The following table gathers calculated effective hole mass and effective electron mass for 8 crystals that contain lead. The calculations were performed in VASP 6.6.1 at the mBJ level. The calculations start from structures that had been relaxed with PBE. The mean atomic mass depends only on the formula and is therefore not a calculated quantity.

\begin{tabular}{lrrrr}
\hline
crystal & structure & hole mass (mₑ) & mean atomic mass (u) & electron mass (mₑ) \\
\hline
Ca4SnPbO8 & P2/m & 3.106 & 43.9 & 0.760 \\
Li4PbSe2I2 & P4/mmm & 1.112 & 71.9 & 0.328 \\
PbBiSbO6 & P312 & 0.758 & 70.4 & 0.561 \\
PbSbPO6 & P312 & 0.730 & 50.7 & 0.467 \\
ZrTiPb2O6 & Pmm2 & 0.682 & 64.9 & 1.553 \\
ZrTiPb2O6 & Amm2 & 0.679 & 64.9 & 1.186 \\
PbZrO3 & cubic perovskite & 0.619 & 69.3 & 0.347 \\
MgSn2Pb2Te2Se3 & Cm & 0.180 & 116.8 & 0.306 \\
\hline
\end{tabular}

The mean atomic mass and the effective electron mass broadly move in opposite directions: where the one is higher, the other is usually smaller. Compare ZrTiPb2O6 (Pmm2) with Ca4SnPbO8: the mean atomic mass is higher for ZrTiPb2O6 (Pmm2) (64.9 u, against 43.9 u), whereas the effective electron mass is larger (1.553 mₑ, against 0.760 mₑ). If one separates the 3 crystals that contain zirconium from the others, the mean effective electron mass is 1.029 mₑ in the first group and 0.484 mₑ in the second. Of the crystals in the table, ZrTiPb2O6 (Pmm2) has the largest effective electron mass, at 1.553 mₑ, and MgSn2Pb2Te2Se3 the smallest, at 0.306 mₑ.